Listed below are the mean nearest-neighbour distance and density of 12 crystals that contain sulfur, as calculated with Stillinger-Weber using LAMMPS.

```
crystal     structure  mean nearest-neighbour distance (Å)  density (g/cm³)
Hg6TeSe4S        P3m1                               2.6236            8.172
Hg5TeSeS3         R3m                               2.5761            7.981
CdHg3S4           R3m                               2.5326            6.979
CdHg2S3          C222                               2.5307            6.741
ZnCd3Se2S2         Pm                               2.4884            5.210
Zn5TeSe3S        Imm2                               2.4574            5.124
Zn4TeSe2S        P3m1                               2.4491            5.082
Zn3HgSe2S2         Cm                               2.4198            5.675
Zn6TeSe2S3       P3m1                               2.4080            4.760
ZnHgS2         Pmc2_1                               2.3921            6.143
Zn5Cd3S8           Cm                               2.3778            4.420
Zn4CdSeS4         R3m                               2.3734            4.512
```

With 8.172 g/cm³, Hg6TeSe4S has the highest density of all crystals in the table, whereas the density of Zn5Cd3S8 is lowest, at 4.420 g/cm³. In general, a higher density is accompanied by a larger mean nearest-neighbour distance. An exception to this trend is ZnHgS2: its density is higher than that of Zn5TeSe3S (6.143 g/cm³ vs 5.124 g/cm³), yet its mean nearest-neighbour distance is smaller (2.3921 Å vs 2.4574 Å). The mean density amounts to 5.116 g/cm³ for the 8 crystals that contain zinc and to 7.468 g/cm³ for all other crystals in the table.